### Fermi velocity and density of states near the Fermi level of crystals with the Heusler structure

Using GPAW 26.7.0 with LDA, the Fermi velocity and density of states near the Fermi level were calculated for 9 crystals with the Heusler structure, and the results are collected in the table below. A separate method, PBEsol, was used to relax the crystal structures before these calculations were made.

```
crystal  mean Fermi velocity (×10⁵ m/s)  DOS within 0.2 eV of the Fermi level (states/eV per atom)
CuAg2Sn                            12.2                                                       0.21
LiMg2Pt                             8.1                                                       0.37
LiSnPb2                             7.9                                                       0.56
MgNi2Sn                             6.7                                                       0.48
GaFe2Au                             3.0                                                       0.98
NiPt2Ru                             2.5                                                       1.43
VNi2Sn                              2.1                                                       1.12
VCo2Ge                              1.6                                                       1.40
MnAlCo2                             1.5                                                       0.53
```

Of the crystals in the table, NiPt2Ru has the highest density of states near the Fermi level, at 1.43 states/eV per atom, and CuAg2Sn has the lowest density of states near the Fermi level, at 0.21 states/eV per atom. On the whole, the density of states near the Fermi level tends to be lower where the Fermi velocity is higher. NiPt2Ru departs from this tendency: its Fermi velocity is higher than that of MnAlCo2 (2.5 ×10⁵ m/s against 1.5 ×10⁵ m/s), yet its density of states near the Fermi level is higher (1.43 states/eV per atom against 0.53 states/eV per atom).